Surface energy and band gap for a set of films with (11-20) faces

For 10 films with (11-20) faces we calculated the surface energy and band gap with PBEsol, running Quantum ESPRESSO, and the results are summarised below.

```json
[
  {"crystal": "RhRu(11-20)", "crystal structure": "R-3m", "film": "8.0 Å", "surface energy (J/m²)": 3.1, "band gap (eV)": 0.0},
  {"crystal": "TaC(11-20)", "crystal structure": "WC type", "film": "10.6 Å", "surface energy (J/m²)": 2.9, "band gap (eV)": 0.0},
  {"crystal": "HfWN2(11-20)", "crystal structure": "P-6m2", "film": "5.8 Å", "surface energy (J/m²)": 2.7, "band gap (eV)": 0.0},
  {"crystal": "ScGaIn2N4(11-20)", "crystal structure": "R-3m", "film": "8.0 Å", "surface energy (J/m²)": 1.9, "band gap (eV)": 0.0},
  {"crystal": "Sc2Ni2SnTe(11-20)", "crystal structure": "R3m", "film": "6.4 Å", "surface energy (J/m²)": 1.5, "band gap (eV)": 0.0},
  {"crystal": "Al2AsP(11-20)", "crystal structure": "R3m", "film": "13.8 Å", "surface energy (J/m²)": 0.9, "band gap (eV)": 0.8},
  {"crystal": "Cd5SeS4(11-20)", "crystal structure": "R3m", "film": "8.3 Å", "surface energy (J/m²)": 0.4, "band gap (eV)": 1.6},
  {"crystal": "MgTe(11-20)", "crystal structure": "wurtzite", "film": "4.6 Å", "surface energy (J/m²)": 0.3, "band gap (eV)": 3.0},
  {"crystal": "Na2HCl(11-20)", "crystal structure": "R-3m", "film": "3.7 Å", "surface energy (J/m²)": 0.3, "band gap (eV)": 3.5},
  {"crystal": "Zn2TeSe(11-20)", "crystal structure": "P3m1", "film": "8.3 Å", "surface energy (J/m²)": 0.3, "band gap (eV)": 1.9}
]
```

In most cases a crystal with a larger band gap has a lower surface energy.